Each row of the table is one of 12 films with (110) faces. The columns give the work function and density of states near the Fermi level. All entries were obtained with r2SCAN in VASP 6.6.1. Each crystal structure was first relaxed with PBE. The present values were calculated afterwards.

| crystal | crystal structure | film | work function (eV) | DOS within 0.2 eV of the Fermi level (states/eV per atom) |
|---|---|---|---|---|
| PdSn4(110) | Ccce | 8.6 Å | 4.31 | 0.43 |
| YCu(110) | CsCl type | 14.7 Å | 3.29 | 0.73 |
| SrAg2(110) | – | 8 Å, Ag at the surface | 3.21 | 0.48 |
| NiSi2(110) | fluorite | 5.8 Å | 5.07 | 0.44 |
| Al3Rh(110) | P4/mmm | 8.1 Å | 4.60 | 0.52 |
| TiRu(110) | CsCl type | 4.4 Å | 4.44 | 0.74 |
| NiPdSiGe(110) | Pmm2 | 7.1 Å | 4.79 | 0.37 |
| MnGa(110) | P4/mmm | 5.8 Å | 4.49 | 0.57 |
| ScGa(110) | CsCl type | 9.5 Å | 3.79 | 0.72 |
| HfTi2CN2(110) | I4/mmm | 8.9 Å | 2.96 | 0.30 |
| AuPd(110) | P4/nmm | 8.1 Å | 5.24 | 0.95 |
| Nb(110) | bcc | 9.4 Å | 4.59 | 1.29 |

No clear tendency links the density of states near the Fermi level to the work function here. No crystal in the table exceeds the density of states near the Fermi level of Nb(110), which is 1.29 states/eV per atom. None falls below that of HfTi2CN2(110), which is 0.30 states/eV per atom.